Below are 8 point defects in crystals that contain palladium. For each, the table gives density of states near the Fermi level and maximum atomic spin moment, calculated with PBE in VASP.

\begin{tabular}{lrrrr}
\hline
crystal & crystal structure & defect & DOS within 0.4 eV of the Fermi level (states/eV per atom) & max. spin moment of an atom (μB) \\
\hline
CoPd3 & Cu3Au type & Co-on-Pd antisite, cell of 32 atoms & 1.4 & 2.06 \\
GdPd2P2 & I4/mmm & Pt-doped, cell of 25 atoms & 0.5 & 6.72 \\
Ni3Pd & P4/mmm & 12.5\% Ag & 1.5 & 0.69 \\
Ni2Pd & CdI2 type & Pd-on-Ni antisite, cell of 27 atoms & 1.5 & 0.78 \\
Fe5CoNi2Pd2 & P2/m & Fe-on-Ni antisite, cell of 30 atoms & 0.9 & 2.81 \\
Co2Pd & CdI2 type & 25\% Zn & 1.0 & 1.82 \\
NiPd2RuGe2 & P-4m2 & Mn-doped, cell of 24 atoms & 0.6 & 3.28 \\
CrPdO2 & R-3m & Pd vacancy, cell of 27 atoms & 0.5 & 2.74 \\
\hline
\end{tabular}

There is a tendency here. Crystals with a higher density of states near the Fermi level mostly show a smaller maximum atomic spin moment. Not every crystal fits. Mn-doped NiPd2RuGe2 has a higher density of states near the Fermi level than the Pd vacancy in CrPdO2 (0.6 states/eV per atom against 0.5 states/eV per atom), but a larger maximum atomic spin moment (3.28 μB against 2.74 μB).